For 10 crystals of two elements, the densities of states near the Fermi level were calculated with HSE06 in VASP, and the results are collected in the table. Structural relaxation was done beforehand with r2SCAN, a different method from that of the calculations themselves. The column for mean atomic mass is derived from the formula rather than from the calculations.

| crystal | structure | DOS within 0.2 eV of the Fermi level (states/eV per atom) | mean atomic mass (u) |
|---|---|---|---|
| InAs | NiAs type | 0.29 | 94.9 |
| AlNi | CsCl type | 0.29 | 42.8 |
| AuSn | NiAs type | 0.29 | 157.8 |
| TaPt | Pmma | 0.48 | 188.0 |
| In2Pd | antifluorite | 0.32 | 112.0 |
| PtTe | NiAs type | 0.41 | 161.3 |
| AlNi4 | I4/m | 0.49 | 52.4 |
| Ag3Sn | P6_3/mmc | 0.18 | 110.6 |
| TiSe2 | I4_1/amd | 0.08 | 68.6 |
| InAu3 | Cu3Au type | 0.26 | 176.4 |

In this table, the mean atomic mass and the density of states near the Fermi level show no clear relation to each other.